For 7 crystals of space group P2/m, the formation energy, mean nearest-neighbour distance and density of states near the Fermi level were calculated with PBEsol. The calculations were performed with VASP 6.6.1, and the results are collected in the table.

| crystal | formation energy (eV/atom) | mean nearest-neighbour distance (Å) | DOS within 0.2 eV of the Fermi level (states/eV per atom) |
|---|---|---|---|
| AuBiSe4 | −0.1371 | 2.551 | 0.17 |
| In2Au3Pd2Si3 | −0.1903 | 2.573 | 0.29 |
| Al5Ni2CuRu2 | −0.6223 | 2.511 | 0.36 |
| In2Au3Pd2Ge3 | −0.1404 | 2.657 | 0.39 |
| In2Au3Pd2Sn3 | −0.1820 | 2.778 | 0.40 |
| InCuAu2Sn4 | −0.1025 | 2.698 | 0.41 |
| ZrTi2CrN4 | −1.5393 | 2.106 | 0.48 |

The density of states near the Fermi level is highest for ZrTi2CrN4 (0.48 states/eV per atom) and lowest for AuBiSe4 (0.17 states/eV per atom). A systematic dependence of the density of states near the Fermi level on the formation energy cannot be identified from these data.